# Crystals that contain chlorine and their calculated volume per atom and Poisson's ratio

Calculated values of the volume per atom and Poisson's ratio for 8 crystals that contain chlorine are summarized below. The calculations used r2SCAN+rVV10 as implemented in VASP.

| crystal | structure | volume per atom (Å³) | Poisson's ratio |
|---|---|---|---|
| KCdCl3 | cubic perovskite | 27.528 | 0.32 |
| RbCdCl3 | cubic perovskite | 27.840 | 0.31 |
| CsCdCl3 | cubic perovskite | 28.493 | 0.30 |
| CoCl2 | R-3m | 20.357 | 0.29 |
| CoCl2 | CdI2 type | 20.279 | 0.29 |
| BeCl2 | Ibam | 21.581 | 0.24 |
| BeBrCl | Ima2 | 24.120 | 0.24 |
| LiCl | rock salt | 16.337 | 0.22 |

A higher Poisson's ratio is mostly accompanied by a larger volume per atom in this set, though not in every case. KCdCl3 runs against this trend. Its Poisson's ratio is higher than that of CsCdCl3 (0.32 against 0.30), yet its volume per atom is smaller (27.528 Å³ against 28.493 Å³). The 3 crystals that contain cadmium have a mean Poisson's ratio of 0.31, the others one of 0.26.